### Results for point defects in crystals that contain copper: maximum shift of a host atom and defect formation energy

In this round I calculated maximum shift of a host atom and defect formation energy for 8 point defects in crystals that contain copper using the unnamed plane-wave code with r2SCAN, and I list the values here.

| crystal | crystal structure | defect | max. shift of a host atom (Å) | defect formation energy (eV) |
|---|---|---|---|---|
| Ni2Cu7 | P-31m | Ni-on-Cu antisite (next to 6 Cu and 6 Ni), cell of 27 atoms | 0.017 | 0.068 |
| SrCuSb | P6_3/mmc | Cu vacancy, cell of 23 atoms | 0.043 | 0.237 |
| Mg6CuSb | Amm2 | Cu vacancy, cell of 31 atoms | 0.124 | 0.281 |
| Na2Cu4S3 | C2/m | S vacancy (site 3 of 3), cell of 35 atoms | 0.256 | 2.904 |
| AlIn2Cu3O6 | C2/m | Cu vacancy (4-fold site), cell of 35 atoms | 0.086 | 1.219 |
| Al2CuAg | Pmmm | Ag vacancy, cell of 31 atoms | 0.142 | 0.109 |
| GaCuO2 | R-3m | Ga vacancy, cell of 27 atoms | 0.202 | 6.284 |
| GaInCu2Te4 | I-4 | Cu-on-Te antisite, cell of 32 atoms | 0.581 | 2.865 |

I see a general tendency for a higher defect formation energy to go with a larger maximum shift of a host atom. I note an exception in the Cu vacancy in AlIn2Cu3O6 compared with the Ag vacancy in Al2CuAg: its defect formation energy is higher (1.219 eV versus 0.109 eV), while its maximum shift of a host atom is smaller (0.086 Å versus 0.142 Å). The defect formation energy of the S vacancy in Na2Cu4S3, 2.904 eV, is close to that of the Cu-on-Te antisite in GaInCu2Te4, 2.865 eV. The maximum shift of a host atom is not, since I get 0.256 Å and 0.581 Å. Among these results, the Ni-on-Cu antisite in Ni2Cu7 has the lowest defect formation energy (0.068 eV) and the Ga vacancy in GaCuO2 the highest defect formation energy (6.284 eV). I treat the defects as neutral, with energies for atoms exchanged with the pure elements.